Computed change in volume per atom and distance to the site's neighbours of point defects in crystals that contain nitrogen

We calculated the change in volume per atom and distance to the site's neighbours of 8 point defects in crystals that contain nitrogen with PBE in the unnamed code. The table gives the values.

| crystal | crystal structure | defect | change in volume (%) | mean distance to neighbours (Å) |
|---|---|---|---|---|
| GaAlN2 | P3m1 | Mg-doped, cell of 32 atoms | 1.455 | 2.05 |
| ScN | rock salt | 6.25% Ti | -1.413 | 2.17 |
| Sc5In2N7 | C2/m | C-doped, cell of 28 atoms | 0.824 | 2.30 |
| TaNbN2 | Imm2 | 12.5% B | 1.805 | 2.25 |
| Si3Ge3N8 | Pm | 8.33% Al | 0.126 | 1.84 |
| InAlN2 | Cm | 16.7% Cd | 3.583 | 2.25 |
| GaN | zinc blende | Ge-doped, cell of 54 atoms | 0.683 | 1.92 |
| Sn3N4 | P6_3/m | S-doped, cell of 28 atoms | 4.612 | 2.50 |

The distance to the site's neighbours and the change in volume per atom mostly rose together: crystals with a larger distance to the site's neighbours generally showed a larger change in volume per atom. ScN with 6.25% Ti did not follow this tendency. Its distance to the site's neighbours was larger than that of Ge-doped GaN (2.17 Å against 1.92 Å), yet its change in volume per atom was smaller, at -1.413 % against 0.683 %. Of the crystals in the table, S-doped Sn3N4 had the largest change in volume per atom, at 4.612 %, and ScN with 6.25% Ti the smallest change in volume per atom, at -1.413 %.